Crystals of space group R3m that contain tin: volume per atom, density and formation energy

Below are the volume per atom, density and formation energy of 18 crystals of space group R3m that contain tin. They were calculated with VASP 6.6.1, using PBE. The mean atomic mass was not a result of the calculations. It followed directly from the formula.

```json
[
  {"crystal": "SnC4", "mean atomic mass (u)": 33.35, "volume per atom (Å³)": 9.478, "density (g/cm³)": 5.843, "formation energy (eV/atom)": 1.310},
  {"crystal": "Si8GeSn", "mean atomic mass (u)": 41.60, "volume per atom (Å³)": 22.084, "density (g/cm³)": 3.128, "formation energy (eV/atom)": 0.077},
  {"crystal": "Si7Ge2Sn", "mean atomic mass (u)": 46.06, "volume per atom (Å³)": 22.411, "density (g/cm³)": 3.413, "formation energy (eV/atom)": 0.072},
  {"crystal": "CaSnPN", "mean atomic mass (u)": 50.94, "volume per atom (Å³)": 18.037, "density (g/cm³)": 4.690, "formation energy (eV/atom)": -0.284},
  {"crystal": "Si9Ge2Sn3", "mean atomic mass (u)": 53.87, "volume per atom (Å³)": 23.738, "density (g/cm³)": 3.768, "formation energy (eV/atom)": 0.131},
  {"crystal": "SnGeSiC", "mean atomic mass (u)": 57.86, "volume per atom (Å³)": 19.017, "density (g/cm³)": 5.052, "formation energy (eV/atom)": 0.367},
  {"crystal": "Zr3Sn2Pb5O15", "mean atomic mass (u)": 71.48, "volume per atom (Å³)": 14.777, "density (g/cm³)": 8.033, "formation energy (eV/atom)": -2.064},
  {"crystal": "Co3Cu3Sn2", "mean atomic mass (u)": 75.61, "volume per atom (Å³)": 13.757, "density (g/cm³)": 9.127, "formation energy (eV/atom)": 0.127},
  {"crystal": "SiSn3C", "mean atomic mass (u)": 79.25, "volume per atom (Å³)": 23.985, "density (g/cm³)": 5.486, "formation energy (eV/atom)": 0.545},
  {"crystal": "SnSb2P2I2", "mean atomic mass (u)": 96.85, "volume per atom (Å³)": 29.011, "density (g/cm³)": 5.544, "formation energy (eV/atom)": 0.067},
  {"crystal": "Cd4SnTeSe4", "mean atomic mass (u)": 101.18, "volume per atom (Å³)": 25.340, "density (g/cm³)": 6.631, "formation energy (eV/atom)": -0.433},
  {"crystal": "Sn3Pb4Se2S5", "mean atomic mass (u)": 107.37, "volume per atom (Å³)": 26.999, "density (g/cm³)": 6.604, "formation energy (eV/atom)": -0.487},
  {"crystal": "SnPbAsP", "mean atomic mass (u)": 107.95, "volume per atom (Å³)": 30.311, "density (g/cm³)": 5.914, "formation energy (eV/atom)": 0.164},
  {"crystal": "InAgSn", "mean atomic mass (u)": 113.80, "volume per atom (Å³)": 24.172, "density (g/cm³)": 7.818, "formation energy (eV/atom)": 0.062},
  {"crystal": "SiSn3Pb", "mean atomic mass (u)": 118.28, "volume per atom (Å³)": 34.434, "density (g/cm³)": 5.704, "formation energy (eV/atom)": 0.190},
  {"crystal": "SnPbSbP", "mean atomic mass (u)": 119.66, "volume per atom (Å³)": 33.742, "density (g/cm³)": 5.889, "formation energy (eV/atom)": 0.200},
  {"crystal": "AgAuSn", "mean atomic mass (u)": 141.18, "volume per atom (Å³)": 20.972, "density (g/cm³)": 11.179, "formation energy (eV/atom)": 0.015},
  {"crystal": "SnPb3", "mean atomic mass (u)": 185.08, "volume per atom (Å³)": 42.196, "density (g/cm³)": 7.283, "formation energy (eV/atom)": 0.205}
]
```

Crystals with a higher mean atomic mass mostly had a larger volume per atom as well. One exception was AgAuSn: its mean atomic mass was higher than that of SnSb2P2I2 (141.18 u against 96.85 u), yet its volume per atom was smaller (20.972 Å³ against 29.011 Å³). SnPb3 had the largest volume per atom in the table (42.196 Å³), and SnC4 had the smallest volume per atom (9.478 Å³). Of the entries, 6 contain lead. Their mean volume per atom was 30.410 Å³, compared with 21.000 Å³ for the others.